Data set: lattice parameter a and density of crystals with the rock-salt structure

The data set covers 9 crystals with the rock-salt structure. Their lattice parameter a and density are computed values, from BLYP+D3(BJ) calculations run in the unnamed plane-wave code. Mean atomic mass depends only on the formula, so it is listed as given rather than computed.

| crystal | a (Å) | density (g/cm³) | mean atomic mass (u) |
|---|---|---|---|
| KBr | 6.493 | 2.89 | 59.50 |
| SnTe | 6.348 | 6.39 | 123.16 |
| InTe | 6.231 | 6.66 | 121.21 |
| SnAs | 5.764 | 6.72 | 96.82 |
| HgS | 5.539 | 9.09 | 116.33 |
| MnSe | 5.242 | 6.17 | 66.95 |
| LiCl | 4.990 | 2.27 | 21.20 |
| MnO | 4.454 | 5.33 | 35.47 |
| TiC | 4.284 | 5.06 | 29.94 |

On the whole, mean atomic mass and lattice parameter a rise together: where the mean atomic mass is higher, the lattice parameter a tends to be larger as well. HgS and KBr go against this tendency. The mean atomic mass of HgS is higher (116.33 u compared with 59.50 u), but its lattice parameter a, at 5.539 Å, is smaller than the 6.493 Å of KBr. At 6.493 Å, the lattice parameter a of KBr is the largest in the table, whereas that of TiC, at 4.284 Å, is the smallest.